**Computed electron affinity, ionisation energy and band gap for films that contain sulfur**

So we have 12 films that contain sulfur. For each, the table shows the electron affinity, ionisation energy and band gap, calculated with PBE. The code was PySCF. We didn't relax the structures in this step. They'd been relaxed with PBEsol before.

| crystal | crystal structure | film | electron affinity (eV) | ionisation energy (eV) | band gap (eV) |
|---|---|---|---|---|---|
| CaS(001) | rock salt | 11.3 Å | 2.4 | 4.88 | 2.5 |
| KLiZnS2(100) | I-4m2 | 5.9 Å | 3.1 | 4.53 | 1.4 |
| ZnS(110) | zinc blende | 3.8 Å | 3.2 | 6.08 | 2.9 |
| PbS(110) | rock salt | 8.3 Å | 3.2 | 4.46 | 1.2 |
| TlBiS2(11-20) | R-3m | 8.2 Å | 3.3 | 4.70 | 1.4 |
| Pb2TeS(11-20) | P3m1 | 4.3 Å | 3.6 | 4.77 | 1.1 |
| VGaS4(110) | Cmcm | 5.6 Å | 3.7 | 4.63 | 0.9 |
| Cd2TeS(11-20) | P3m1 | 8.7 Å | 3.9 | 5.54 | 1.6 |
| Cd2SeS(11-20) | – | 8 Å, Se at the surface | 3.9 | 5.88 | 1.9 |
| CdHgSeS(11-20) | – | 8 Å, Se at the surface | 4.2 | 5.63 | 1.5 |
| CdS(11-20) | wurtzite | 12.4 Å | 4.3 | 5.99 | 1.7 |
| SnS2(110) | I-42d | 8.1 Å | 4.9 | 6.52 | 1.6 |

Put the band gap next to the ionisation energy. Mostly, when one goes up, so does the other. The trend isn't perfect. Compare CaS(001) with SnS2(110). Band gap: 2.5 eV and 1.6 eV. Ionisation energy: 4.88 eV and 6.52 eV. So CaS(001) has the larger band gap, but its ionisation energy is lower. Which crystal has the largest band gap? That's ZnS(110), at 2.9 eV. The smallest belongs to VGaS4(110), at 0.9 eV.